**Densities of crystals of space group Amm2 that contain arsenic**

In this example, 11 crystals of space group Amm2 that contain arsenic are compared. Their densities were calculated with PBEsol, using VASP. It should be kept in mind that the mean atomic mass follows from the formula and is not a result of the calculations.

| crystal | mean atomic mass (u) | density (g/cm³) |
|---|---|---|
| MgSiAs2O8 | 27.5 | 4.0 |
| Li6SbAs | 29.8 | 2.8 |
| Mg6SnAs | 42.4 | 3.2 |
| Al2GaInAs3P | 61.8 | 4.4 |
| Al8Sb6AsP | 65.8 | 4.0 |
| Al2In2As3P | 67.4 | 4.5 |
| Al2In2SbAs2P | 73.3 | 4.6 |
| Al2In2BiAs3 | 89.7 | 5.4 |
| Al2In2Sb3As | 90.5 | 5.0 |
| Ga2In4Sb3As3 | 99.1 | 6.9 |
| GaIn3Sb3As | 106.8 | 5.6 |

The highest density in the table is found for Ga2In4Sb3As3 (6.9 g/cm³), and the lowest density for Li6SbAs (2.8 g/cm³). As a rule, crystals with a higher density are seen to have a higher mean atomic mass as well, although there are exceptions. The trend does not hold everywhere. Compared with Mg6SnAs, MgSiAs2O8 has a higher density (4.0 g/cm³ against 3.2 g/cm³), but its mean atomic mass is lower (27.5 u against 42.4 u). Although the atoms of Mg6SnAs are heavier, it is the less dense of the two. This is explained by the room they take up: the volume per atom is 22.0 Å³ for Mg6SnAs, compared with 11.3 Å³ for MgSiAs2O8. A mean density of 5.2 g/cm³ is found for the 7 crystals that contain indium, and one of 3.5 g/cm³ for all the others.